Data for crystals of space group P4/nmm that contain germanium: lattice parameter a and density of states near the Fermi level

Values of lattice parameter a and density of states near the Fermi level are given for 11 crystals of space group P4/nmm that contain germanium. They were obtained from PBEsol calculations run in the unnamed plane-wave code.

```
crystal   a (Å)  DOS within 0.2 eV of the Fermi level (states/eV per atom)
WSiGe      3.25                                                        0.2
NbGeSb     3.70                                                        0.3
RuSiGe     4.09                                                        0.3
ZrGeSb     3.79                                                        0.3
VSiGe      3.17                                                        0.4
TiGeSb     3.67                                                        0.4
ThNi2Ge2   4.14                                                        0.5
TaVGe      3.57                                                        0.6
ZrNiGe2    3.78                                                        0.6
LaAlGe     4.23                                                        0.7
NiIrGe     3.58                                                        0.9
```

The data show no systematic dependence of density of states near the Fermi level on lattice parameter a. Although ZrGeSb and ZrNiGe2 nearly agree in lattice parameter a, at 3.79 Å and 3.78 Å, their values of density of states near the Fermi level are distinct: 0.3 states/eV per atom and 0.6 states/eV per atom.